We calculated the density and elastic constant C11 of 15 crystals of space group P3m1. The calculations used PBEsol+D3 and were run in SIESTA.

```json
[
  {"crystal": "GaAlN2", "density (g/cm³)": 4.753, "C11 (GPa)": 367.51},
  {"crystal": "MgGeN2", "density (g/cm³)": 4.298, "C11 (GPa)": 239.16},
  {"crystal": "AlGa2As3", "density (g/cm³)": 4.760, "C11 (GPa)": 135.91},
  {"crystal": "Al3SbAsP", "density (g/cm³)": 3.556, "C11 (GPa)": 123.88},
  {"crystal": "AlInSbP", "density (g/cm³)": 4.513, "C11 (GPa)": 103.44},
  {"crystal": "AlGa2Sb3", "density (g/cm³)": 5.126, "C11 (GPa)": 102.11},
  {"crystal": "GaAlSb2", "density (g/cm³)": 4.888, "C11 (GPa)": 98.94},
  {"crystal": "AlInBiP", "density (g/cm³)": 5.588, "C11 (GPa)": 88.34},
  {"crystal": "Zn2TeSe", "density (g/cm³)": 5.546, "C11 (GPa)": 87.17},
  {"crystal": "Cd4TeS3", "density (g/cm³)": 5.405, "C11 (GPa)": 84.52},
  {"crystal": "ZnCdSe2", "density (g/cm³)": 5.555, "C11 (GPa)": 83.24},
  {"crystal": "MgCd3Se2S2", "density (g/cm³)": 4.831, "C11 (GPa)": 83.20},
  {"crystal": "ZnCdTe2", "density (g/cm³)": 5.813, "C11 (GPa)": 72.49},
  {"crystal": "GaIn3Se4", "density (g/cm³)": 5.553, "C11 (GPa)": 72.00},
  {"crystal": "GaIn3Te4", "density (g/cm³)": 5.809, "C11 (GPa)": 56.26}
]
```

In general, a higher elastic constant C11 goes with a lower density. An exception to the trend: AlInBiP has a higher elastic constant C11 than MgCd3Se2S2 (88.34 GPa against 83.20 GPa), but a higher density (5.588 g/cm³ against 4.831 g/cm³). GaAlN2 and Al3SbAsP form one more exception. The elastic constant C11 is higher for GaAlN2 (367.51 GPa) than for Al3SbAsP (123.88 GPa). The density, however, is higher for GaAlN2. It is 4.753 g/cm³, compared with 3.556 g/cm³ for Al3SbAsP. The mean density is 5.643 g/cm³ for the 4 crystals that contain tellurium, and 4.856 g/cm³ for the others. The density is highest for ZnCdTe2 (5.813 g/cm³) and lowest for Al3SbAsP (3.556 g/cm³).